For 8 crystals that contain germanium, the elastic constant C12 and Young's modulus were calculated with PET-OMat-S, using UPET, and the results are collected in the following table.

```
crystal     structure  C12 (GPa)  Young's modulus (GPa)
ThRu2Ge2       I4/mmm      139.1                    182
MgGeN2          P-6m2      137.1                    170
Ni6Si2Ge          P-6      146.6                    155
ZrAgGe2        P4/nmm       92.8                    125
MnCo2CuGe2      P-3m1      137.5                    111
Si4Ge5Sn        I-4m2       22.0                    107
GeSn2Te2Se      P-3m1       20.2                     60
MgCu2GeTe4        I-4       36.9                     49
```

Within this set, the highest elastic constant C12 belongs to Ni6Si2Ge (146.6 GPa), while the lowest elastic constant C12 is found for GeSn2Te2Se (20.2 GPa). In general, the Young's modulus increases with the elastic constant C12, although the correspondence is not strict. One departure concerns Ni6Si2Ge and ThRu2Ge2. With an elastic constant C12 of 146.6 GPa, Ni6Si2Ge exceeds ThRu2Ge2 (139.1 GPa), while its Young's modulus, at 155 GPa, is lower than that of ThRu2Ge2, at 182 GPa. Although the elastic constant C12 of ThRu2Ge2 (139.1 GPa) is close to that of MnCo2CuGe2 (137.5 GPa), their Young's modulus differs markedly: 182 GPa against 111 GPa.